# Computed volume per atom, Young's modulus and Poisson's ratio of crystals of space group P-4m2

Here are volume per atom, Young's modulus and Poisson's ratio for 8 crystals of space group P-4m2. The calculations used MACE-MPA-0 and were carried out in MACE.

```json
[
  {"crystal": "Mn2Ni3Pd3", "volume per atom (Å³)": 13.451, "Young's modulus (GPa)": 180, "Poisson's ratio": 0.3086},
  {"crystal": "NbSi3C4", "volume per atom (Å³)": 11.389, "Young's modulus (GPa)": 191, "Poisson's ratio": 0.3225},
  {"crystal": "SiC3", "volume per atom (Å³)": 8.150, "Young's modulus (GPa)": 381, "Poisson's ratio": 0.2015},
  {"crystal": "AlBP2", "volume per atom (Å³)": 15.765, "Young's modulus (GPa)": 107, "Poisson's ratio": 0.2773},
  {"crystal": "Si2GeSn", "volume per atom (Å³)": 24.545, "Young's modulus (GPa)": 79, "Poisson's ratio": 0.3131},
  {"crystal": "Al2SbP", "volume per atom (Å³)": 24.747, "Young's modulus (GPa)": 89, "Poisson's ratio": 0.2937},
  {"crystal": "HoGa3Cd2Co", "volume per atom (Å³)": 19.477, "Young's modulus (GPa)": 98, "Poisson's ratio": 0.2803},
  {"crystal": "Fe2Co3Ni3", "volume per atom (Å³)": 11.251, "Young's modulus (GPa)": 225, "Poisson's ratio": 0.2916}
]
```

The volume per atom ranges from 8.150 Å³ for SiC3 to 24.747 Å³ for Al2SbP. The volumes per atom mostly run against the Young's moduli. A crystal with a higher Young's modulus usually has a smaller volume per atom. Al2SbP and Si2GeSn run against this tendency. The Young's modulus of Al2SbP is higher, at 89 GPa against 79 GPa. Yet its volume per atom is larger, at 24.747 Å³ against 24.545 Å³.